**Films that contain aluminium compared by surface energy and mean nearest-neighbour distance**

The table lists the surface energy and mean nearest-neighbour distance of 18 films that contain aluminium, calculated with MACE-MPA-0+D3(BJ) in MACE 0.3.16.

```
crystal,crystal structure,film,surface energy (J/m²),mean nearest-neighbour distance (Å)
Al4GaSb5(11-20),R3m,8.7 Å,0.706,2.646
Al3Sb2As(11-20),P3m1,10.6 Å,0.735,2.532
AlInAs2(11-20),P3m1,10.4 Å,0.672,2.495
Al3In3Sb2AsP3(10-10),P31m,18.9 Å,0.407,2.489
GaAlAs2(11-20),P3m1,10.1 Å,0.808,2.440
AlAs(001),Pa-3,10.4 Å,0.715,2.411
Al2GaAs2P(010),Imm2,6.0 Å,0.918,2.381
AlInP2(11-20),R3m,4.0 Å,0.795,2.360
YScAlN3(11-20),P3m1,7.9 Å,2.449,2.072
Sc3Al2N5(001),Immm,15.2 Å,3.141,2.071
LaScAl2O6(100),Imm2,8.0 Å,1.857,1.950
Al2CO(11-20),P-6m2,6.9 Å,1.643,1.927
Al2PN(11-20),P3m1,3.5 Å,0.951,1.912
Al3GaIn2N6(10-10),P31m,4.9 Å,2.001,1.896
Al2GaN3(010),Imm2,9.4 Å,2.585,1.863
Al2Ga2GeO8(001),C2/m,15.2 Å,1.507,1.832
AlGaO3(0001),R-3,4.5 Å,1.467,1.817
Al2Ga2SiO8(001),C2/m,22.5 Å,1.756,1.811
```

The mean nearest-neighbour distance is largest for Al4GaSb5(11-20) (2.646 Å) and smallest for Al2Ga2SiO8(001) (1.811 Å). Crystals with a higher surface energy mostly have a smaller mean nearest-neighbour distance. Sc3Al2N5(001) runs against this: its surface energy is higher than that of AlGaO3(0001) (3.141 J/m² against 1.467 J/m²), but its mean nearest-neighbour distance is larger (2.071 Å against 1.817 Å).